Table of distance to the site's neighbours, maximum atomic spin moment and gap between filled and empty levels, oxygen-doped crystals

For 6 oxygen-doped crystals, the distance to the site's neighbours, maximum atomic spin moment and gap between filled and empty levels were calculated in VASP 6.6.1 with PBEsol. The results are tabulated here.

| crystal | crystal structure | defect | mean distance to neighbours (Å) | max. spin moment of an atom (μB) | gap between filled and empty levels (eV) |
|---|---|---|---|---|---|
| TiSi5N8 | Pm | O-doped, cell of 28 atoms | 1.821 | 0.43 | 0.000 |
| Zn3MoN4 | Pmn2_1 | O-doped, cell of 32 atoms | 2.068 | 0.30 | 0.000 |
| MnS | R-3m | O-doped, cell of 28 atoms | 2.240 | 4.05 | 0.423 |
| SrF2 | Pnma | O-doped, cell of 24 atoms | 2.665 | 0.71 | 0.736 |
| Li3BN2 | I4_1/amd | O-doped, cell of 24 atoms | 1.390 | 0.11 | 0.000 |
| GeN2 | Pa-3 | O-doped, cell of 24 atoms | 1.963 | 0.48 | 0.507 |

Of all entries, O-doped MnS shows the largest maximum atomic spin moment (4.05 μB) and O-doped Li3BN2 the smallest maximum atomic spin moment (0.11 μB). A larger distance to the site's neighbours mostly goes with a larger maximum atomic spin moment in this table. O-doped Zn3MoN4 runs against this: its distance to the site's neighbours is larger than that of O-doped TiSi5N8 (2.068 Å against 1.821 Å), yet its maximum atomic spin moment is smaller (0.30 μB against 0.43 μB).